**Results for crystals that contain niobium: density, mean nearest-neighbour distance and formation energy**

For 11 crystals that contain niobium, the density, mean nearest-neighbour distance and formation energy were calculated with PBE in VASP. The results follow. Mean atomic masses are taken from the formulas, not from the calculations.

```
crystal      structure  mean atomic mass (u)  density (g/cm³)  mean nearest-neighbour distance (Å)  formation energy (eV/atom)
NbW2              Fmmm                 153.5           15.293                                2.750                     -0.0573
NbW             P2_1/m                 138.4           13.561                                2.780                     -0.0538
Nb2WMo2           C2/m                 112.3           11.161                                2.744                     -0.0590
Nb5VSn2          P-4m2                  94.1            8.557                                2.691                     -0.1355
Cs2NbAsP          Immm                  92.9            4.047                                2.904                     -0.0493
HfNbIn2Si2       P-3m1                  92.9            8.271                                2.761                      0.1300
Hf2TaNbC4       I4/mmm                  84.9           11.908                                2.258                     -0.8371
Hf3NbO8           Amm2                  63.0            9.409                                2.051                     -3.2033
NbAl2         fluorite                  49.0            4.002                                2.705                      0.4469
Ti4NbRuC3N3         Pm                  38.6            6.267                                2.112                     -0.8753
K6TaNbO16           C2                  31.9            3.300                                1.862                     -1.4488
```

At the two ends of the range in mean nearest-neighbour distance stand Cs2NbAsP, with 2.904 Å, and K6TaNbO16, with 1.862 Å. Where the formation energy is higher, the mean nearest-neighbour distance is mostly larger too. An exception is NbAl2. With a higher formation energy than NbW (0.4469 eV/atom and -0.0538 eV/atom), it has the smaller mean nearest-neighbour distance (2.705 Å and 2.780 Å).